Volume per atom and density of crystals of space group Fd-3m

Calculations with PBE, carried out in CP2K 2026.2, yielded the volume per atom and density of the 11 crystals of space group Fd-3m shown in the table. The mean atomic mass listed in the table is obtained from the formula alone.

| crystal | mean atomic mass (u) | volume per atom (Å³) | density (g/cm³) |
|---|---|---|---|
| SiO2 | 20.03 | 17.161 | 1.9 |
| CO2 | 14.67 | 10.767 | 2.3 |
| GeO2 | 34.88 | 21.444 | 2.7 |
| CsMo2Se6 | 88.74 | 33.114 | 4.4 |
| Ga3Te4 | 102.80 | 30.154 | 5.7 |
| La2Zr2O7 | 52.02 | 14.613 | 5.9 |
| Nb2Cd2O7 | 47.51 | 13.237 | 6.0 |
| Nb2Pb2O7 | 64.75 | 14.513 | 7.4 |
| Lu2Zr2O7 | 58.58 | 13.027 | 7.5 |
| La2Hf2O7 | 67.89 | 14.279 | 7.9 |
| RuW | 142.45 | 15.077 | 15.7 |

As a rule, crystals whose mean atomic mass is higher also have a higher density. One departure is seen for Ga3Te4, whose mean atomic mass of 102.80 u is higher than the 58.58 u of Lu2Zr2O7, while its density of 5.7 g/cm³ is lower than the 7.5 g/cm³ of Lu2Zr2O7. Because density is determined by mean atomic mass and volume per atom, the heavier atoms of Ga3Te4 are outweighed by its larger volume per atom: 30.154 Å³, compared with 13.027 Å³ for Lu2Zr2O7. Ga3Te4 is therefore less dense than Lu2Zr2O7. No steady trend in the density is seen along the series CO2 2.3 g/cm³, SiO2 1.9 g/cm³, GeO2 2.7 g/cm³, in which a single element moves down its group. Averaged over the 8 crystals that contain oxygen, the density is 5.2 g/cm³, compared with 8.6 g/cm³ for the rest of the table.